**Computed values for crystals of space group P-3m1: formation energies**

For 10 crystals of space group P-3m1 I ran PBEsol calculations in Quantum ESPRESSO 7.5. The table shows the resulting formation energies. The mean atomic mass in the table is taken from the formula and is not a calculation result.

```
crystal,formation energy (eV/atom),mean atomic mass (u)
Li5AgCl6,-1.635,30
CaAl2Si2,-0.310,30
FeCo2Si6,-0.497,38
TiNbAlC,-0.683,45
Zr2NbN3,-1.721,53
Al6Co2NiRu3,-0.652,53
ZrMo3N4,-0.836,54
Ge3Se2S,-0.250,68
BaSr2S3,-2.177,68
Zn2Cu3Pd,-0.167,71
```

The formation energy ranges from -2.177 eV/atom for BaSr2S3 up to -0.167 eV/atom for Zn2Cu3Pd. I can't see any clear relation between the mean atomic mass and the formation energy in this table.